Calculated values of outward shift of the neighbours and maximum shift of a host atom for 9 point defects in crystals that contain boron follow. Method: PET-MAD-S 1.6, program: UPET.

| crystal | crystal structure | defect | mean outward shift of neighbours (Å) | max. shift of a host atom (Å) |
|---|---|---|---|---|
| GaB2As3 | P3m1 | B-on-As antisite (site 5 of 6), cell of 36 atoms | −0.30 | 0.43 |
| YRu3B2 | P6/mmm | Y vacancy, cell of 35 atoms | −0.03 | 0.42 |
| NaPt3B | P6/mmm | Na vacancy (14-fold site), cell of 29 atoms | −0.04 | 0.36 |
| LiB2C4 | Amm2 | B-on-Li antisite, cell of 28 atoms | −0.07 | 0.29 |
| GaCu2BSe4 | I-4 | Ga-on-B antisite, cell of 32 atoms | 0.28 | 0.28 |
| BAs | zinc blende | As-on-B antisite, cell of 54 atoms | 0.27 | 0.27 |
| Hf4BN3 | Pm-3m | Hf vacancy (next to 6 N), cell of 31 atoms | 0.12 | 0.12 |
| GaBSb2 | P3m1 | Ga-on-Sb antisite (next to 4 B), cell of 32 atoms | −0.09 | 0.10 |
| MoB2 | P6_3/mmc | B vacancy (site 3 of 3), cell of 47 atoms | −0.05 | 0.05 |

Of all entries, the B-on-As antisite in GaB2As3 reaches the largest maximum shift of a host atom (0.43 Å), while the B vacancy in MoB2 has the smallest (0.05 Å). Sorting by outward shift of the neighbours gives no recognizable pattern in maximum shift of a host atom.